Films that contain nickel, calculated work function and surface energy

Calculated values of work function and surface energy are given below for 8 films that contain nickel. All calculations used PBEsol and were run in GPAW 26.7.0.

| crystal | crystal structure | film | work function (eV) | surface energy (J/m²) |
|---|---|---|---|---|
| Al2CoNi(001) | P2_1 | 4.6 Å | 4.41 | 2.1 |
| TiCoNiSi2(100) | I-4m2 | 7.1 Å | 4.52 | 2.5 |
| CdNiHg2Pb2(11-20) | R-3m | 9.3 Å | 4.12 | 0.6 |
| Al2Ni(11-20) | P-3m1 | 7.0 Å | 4.34 | 1.6 |
| CoNiSi4(110) | I4_1/amd | 7.5 Å | 5.05 | 1.8 |
| ZnGa2Ni(10-10) | P-3m1 | 16.7 Å | 4.22 | 1.1 |
| NiS(11-20) | NiAs type | 5.1 Å | 5.18 | 0.7 |
| NiIrGe2(100) | Pmn2_1 | 3.6 Å | 4.67 | 1.4 |

The highest surface energy belongs to TiCoNiSi2(100) (2.5 J/m²) and the lowest to CdNiHg2Pb2(11-20) (0.6 J/m²). The work function shows no clear dependence on the surface energy in these results.